For 10 crystals that contain silicon I calculated the maximum atomic spin moments with r2SCAN, running the calculations in the unnamed plane-wave code. The results are in the table that follows. Before these calculations, I relaxed the crystal structures with PBEsol. The mean atomic mass is not a result of the calculations. It follows from the formula.

| crystal | max. spin moment of an atom (μB) | mean atomic mass (u) |
|---|---|---|
| La2Fe3Ru3Si4 (P2/m) | 2.05 | 72 |
| Co2Pd4Si3 (Amm2) | 1.03 | 70 |
| HfMn3Fe3SiGe5 (P2) | 2.68 | 69 |
| Mn2GaCo4Si (R-3m) | 2.93 | 55 |
| Y3Ti5CdSi6 (P31m) | 0.74 | 52 |
| Co5Si3Ge2 (P4/mmm) | 0.92 | 52 |
| YTi2Si2 (P-3m1) | 0.78 | 48 |
| Fe2Si (P6_3/mmc) | 2.47 | 47 |
| MnSiN2 (Pna2_1) | 3.74 | 28 |
| VSi4C5 (Imm2) | 0.76 | 22 |

The largest maximum atomic spin moment in the table belongs to MnSiN2, at 3.74 μB, and the smallest to Y3Ti5CdSi6, at 0.74 μB. Knowing the maximum atomic spin moment of a crystal in this table tells me little about its mean atomic mass. Of the crystals in the table, 3 contain manganese. Their mean maximum atomic spin moment is 3.12 μB, while the others average 1.25 μB.